## Crystals of three elements: volume per atom and density

We calculate the volume per atom and density of 9 crystals of three elements. We use PET-MAD-S 1.6 and run the calculations in UPET. The table below shows the results. We list the mean atomic mass for comparison. It comes from the formula, not from the calculations.

| crystal | structure | volume per atom (Å³) | mean atomic mass (u) | density (g/cm³) |
|---|---|---|---|---|
| ScAlN2 | R3m | 12.411 | 25.0 | 3.34 |
| NbRuO4 | Cmmm | 11.137 | 43.0 | 6.41 |
| AlGa3P4 | Amm2 | 20.312 | 45.0 | 3.68 |
| Si6Ge5C | P3m1 | 19.441 | 45.3 | 3.87 |
| Ga4P3N | P-43m | 17.725 | 48.2 | 4.52 |
| Na6BiSb | P-6m2 | 29.880 | 58.6 | 3.26 |
| In4AsP3 | Pmm2 | 26.378 | 78.4 | 4.93 |
| Cs2SeBr6 | Fm-3m | 35.797 | 91.6 | 4.25 |
| Zr5ZnPb3 | P6_3/mcm | 22.089 | 127.0 | 9.55 |

NbRuO4 shows the smallest volume per atom, 11.137 Å³. Cs2SeBr6 shows the largest, 35.797 Å³. As a rule, a higher mean atomic mass comes with a larger volume per atom. The rule is a tendency, not a law. An exception is Ga4P3N against AlGa3P4. Its mean atomic mass is higher (48.2 u against 45.0 u), yet its volume per atom is smaller (17.725 Å³ against 20.312 Å³). Zr5ZnPb3 and Na6BiSb give one more counterexample. Here Zr5ZnPb3 has the higher mean atomic mass: 127.0 u versus 58.6 u. But the volume per atom of Zr5ZnPb3 is 22.089 Å³, and that value is smaller than the 29.880 Å³ of Na6BiSb.